Density of states near the Fermi level and mean nearest-neighbour distance computed for crystals of space group P-6m2

Below are density of states near the Fermi level and mean nearest-neighbour distance of 11 crystals of space group P-6m2. All values were calculated in SIESTA with PBE.

| crystal | DOS within 0.2 eV of the Fermi level (states/eV per atom) | mean nearest-neighbour distance (Å) |
|---|---|---|
| ScTi6V | 1.143 | 2.87 |
| NiRh5 | 1.908 | 2.64 |
| ScTi6Nb | 1.144 | 2.91 |
| TaWN2 | 0.418 | 2.22 |
| TaNb2CN2 | 0.415 | 2.23 |
| La2ZnPtGe2 | 0.600 | 2.76 |
| HfAlWC | 0.543 | 2.36 |
| WMo3N4 | 0.370 | 2.16 |
| Ta2NbN3 | 0.053 | 2.23 |
| ScTi6Mo | 1.368 | 2.89 |
| Ni2BiSb | 0.678 | 2.61 |

Density of states near the Fermi level and mean nearest-neighbour distance tend to rise together. The trend does not hold for NiRh5 and ScTi6V. NiRh5 has the higher density of states near the Fermi level, 1.908 states/eV per atom against 1.143 states/eV per atom, but its mean nearest-neighbour distance is smaller, 2.64 Å against 2.87 Å. The largest mean nearest-neighbour distance belongs to ScTi6Nb, at 2.91 Å. The smallest mean nearest-neighbour distance belongs to WMo3N4, at 2.16 Å. Whether all of these crystals can be made does not follow from the calculations. Some are known only on paper.